For 6 crystals that contain oxygen, the following table gives the density, refractive index and minimum optical phonon frequency as calculated with PBEsol in Quantum ESPRESSO 7.5.

| crystal | density (g/cm³) | long-wavelength refractive index | min. optical phonon at Γ (cm⁻¹) |
|---|---|---|---|
| AlInO3 (R-3c) | 6.34 | 2.13 | -139 |
| LaYO3 (P3m1) | 6.25 | 2.17 | 119 |
| YAlO3 (P6_3/mmc) | 4.66 | 1.96 | 112 |
| InH3O3 (P6_3/m) | 4.32 | 1.81 | -49 |
| HfSnO4 (P-4m2) | 8.92 | 2.28 | 42 |
| AlAgO2 (R-3m) | 6.30 | 2.45 | 99 |

The density ranges from 4.32 g/cm³ for InH3O3 up to 8.92 g/cm³ for HfSnO4. If you sort the crystals by density, the refractive index generally climbs along with it, if not at every single step. AlInO3 goes against this: its density is higher than that of LaYO3 (6.34 g/cm³ against 6.25 g/cm³), yet its refractive index is lower (2.13 against 2.17). A quick reminder about the phonon frequencies listed here: a negative entry marks an imaginary frequency, and that tells us the structure is not stable in this form.